### Table of maximum zone-centre phonon frequency without LO shift, density and minimum optical phonon frequency for crystals of three elements

For 13 crystals of three elements, the maximum zone-centre phonon frequency without LO shift, density and minimum optical phonon frequency were calculated with PET-OMat-S using UPET 0.3.1, and the results are given below.

| crystal | max. phonon at Γ, no LO shift (cm⁻¹) | density (g/cm³) | min. optical phonon at Γ (cm⁻¹) |
|---|---|---|---|
| CoPtB (Ima2) | 520.16 | 13.645 | 28.84 |
| WMoN2 (P-3m1) | 571.00 | 12.621 | 130.53 |
| ThRh2Si2 (I4/mmm) | 387.31 | 9.518 | 108.83 |
| Al2PtRh (P4/mmm) | 378.61 | 10.327 | 96.66 |
| GeSnO3 (cubic perovskite) | 714.41 | 5.948 | −234.13 |
| Fe2TeSe (P-3m1) | 225.62 | 7.481 | 55.80 |
| GaIn5P6 (P31m) | 333.48 | 4.516 | 55.26 |
| MnPd2Ru (Pmmm) | 206.26 | 10.453 | 105.41 |
| SmScIr4 (F-43m) | 225.09 | 14.988 | 32.10 |
| AlNiRu2 (F-43m) | 290.06 | 9.012 | 129.86 |
| Ba2HfO4 (I4/mmm) | 519.54 | 7.175 | 83.12 |
| MnFeBi (P-62m) | 209.07 | 9.887 | −53.87 |
| Cr3TlB4 (Pmmm) | 895.45 | 8.153 | 28.14 |

From these values, no systematic dependence of the minimum optical phonon frequency on the density can be identified. The highest minimum optical phonon frequency in the table is found for WMoN2 (130.53 cm⁻¹), the lowest for GeSnO3 (−234.13 cm⁻¹).

Imaginary frequencies are reported as negative numbers in this table. Where such a value appears, the structure is not stable in this form.